The table lists 12 crystals that contain nitrogen together with their volume per atom, minimum direct gap and effective electron mass. All values were calculated with rVV10 in the unnamed code.

\begin{tabular}{lrrrr}
\hline
crystal & structure & volume per atom (Å³) & minimum direct gap (eV) & electron mass (mₑ) \\
\hline
H2C4NO & P2\_1/c & 10.5 & 3.0 & 2.751 \\
HgH14C14N2Cl2O & P-1 & 10.9 & 2.0 & 2.699 \\
H4CSN2 & P2\_1/c & 11.6 & 4.1 & 0.731 \\
ScGaBN3 & Amm2 & 11.7 & 1.3 & 0.422 \\
H3C4S2NO & P-1 & 12.2 & 1.1 & 0.929 \\
Al2GaB3N6 & P-6m2 & 12.8 & 1.6 & 0.809 \\
ScAl2InN4 & P3m1 & 13.0 & 1.5 & 0.266 \\
AlB2PN2 & Amm2 & 13.3 & 1.1 & 0.420 \\
GaB2PN2 & Amm2 & 13.5 & 1.1 & 0.408 \\
InB2PN2 & Amm2 & 14.4 & 0.5 & 0.391 \\
AlBPN & P-6m2 & 16.2 & 0.8 & 0.230 \\
Na2C2SN2O & Pm & 16.8 & 3.8 & 0.757 \\
\hline
\end{tabular}

- For H2C4NO the effective electron mass is 2.751 mₑ, the largest value in the table. For AlBPN it is 0.230 mₑ, the smallest value.
- The volume per atom and the effective electron mass are roughly opposed here. A larger volume per atom generally comes with a smaller effective electron mass.
- Na2C2SN2O and ScAl2InN4 run against this tendency. Although Na2C2SN2O has the larger volume per atom (16.8 Å³, compared with 13.0 Å³ for ScAl2InN4), its effective electron mass of 0.757 mₑ is larger than the 0.266 mₑ of ScAl2InN4.